The following table gives calculated values for the minimum direct gaps of 12 crystals that contain antimony. The calculations were carried out in GPAW with GLLB-SC. The crystal structures used here had previously been relaxed with PBEsol. The mean atomic mass given in the table is not a result of the calculations. It follows directly from the chemical formula.

| crystal | structure | mean atomic mass (u) | minimum direct gap (eV) |
|---|---|---|---|
| SrSb2O6 | P-31m | 47.46 | 5.9 |
| BaSb2O6 | P-31m | 52.98 | 5.8 |
| Li2NbSbO6 | R-3 | 32.45 | 5.6 |
| CoSbO4 | Imma | 40.78 | 2.8 |
| KNa2Sb | Heusler | 51.71 | 2.5 |
| Al3SbP2 | I-4m2 | 44.11 | 2.1 |
| Ca3SbN | Pm-3m | 51.20 | 1.6 |
| AlGa2SbP2 | Imm2 | 58.36 | 1.4 |
| Ga5SbAs2P2 | Cm | 68.22 | 1.1 |
| Ga6SbAsP4 | Pm | 61.58 | 1.0 |
| AlGa3Sb4 | P-4m2 | 90.40 | 0.7 |
| GaAlSb2 | R3m | 85.06 | 0.7 |

Of the crystals in the table, 4 contain oxygen. Their mean minimum direct gap is 5.0 eV, whereas the remaining crystals have a mean of 1.4 eV. Broadly speaking, the minimum direct gap decreases as the mean atomic mass increases in this set, so that a higher mean atomic mass generally means a smaller minimum direct gap. The tendency does not hold for every pair. Compare BaSb2O6 and Al3SbP2: BaSb2O6 has the higher mean atomic mass (52.98 u against 44.11 u), while its minimum direct gap is larger (5.8 eV against 2.1 eV).

A word of caution is in order. Calculations like these do not reveal whether all of these crystals can be made, and some are known only on paper.